Calculated maximum atomic spin moment, work function and density of states near the Fermi level of films with (11-20) faces

For 9 films with (11-20) faces we calculated the maximum atomic spin moment, work function and density of states near the Fermi level with r2SCAN, using the unnamed plane-wave code. The results are collected in the table below. The crystal structures used in these calculations had previously been relaxed with PBEsol.

| crystal | crystal structure | film | max. spin moment of an atom (μB) | work function (eV) | DOS within 0.2 eV of the Fermi level (states/eV per atom) |
|---|---|---|---|---|---|
| FeCo3Ni3Pd2(11-20) | – | 8 Å, Fe at the surface | 3.32 | 4.037 | 0.88 |
| FeCoNi(11-20) | P3m1 | 3.7 Å | 3.10 | 4.070 | 0.82 |
| FeNiCu(11-20) | P3m1 | 6.2 Å | 3.13 | 4.231 | 0.69 |
| CoCuAg(11-20) | P3m1 | 5.3 Å | 1.99 | 4.267 | 0.52 |
| FeCo3(11-20) | P-6m2 | 7.4 Å | 3.07 | 4.348 | 0.71 |
| CoCu2Ag(11-20) | P3m1 | 6.5 Å | 1.99 | 4.383 | 0.46 |
| MnSb(11-20) | – | 8 Å, Mn at the surface | 3.78 | 4.415 | 0.44 |
| CoNiPd(11-20) | P3m1 | 3.9 Å | 2.18 | 4.463 | 0.90 |
| Co2Ni2Pt(11-20) | R3m | 5.1 Å | 2.12 | 4.595 | 0.85 |

- Values of the density of states near the Fermi level range from 0.44 states/eV per atom for MnSb(11-20) to 0.90 states/eV per atom for CoNiPd(11-20).
- The work function gives no useful indication of the density of states near the Fermi level for the crystals listed here.
- Crystals that contain nickel, of which there are 5, show a mean density of states near the Fermi level of 0.83 states/eV per atom, against 0.53 states/eV per atom for the rest of the table.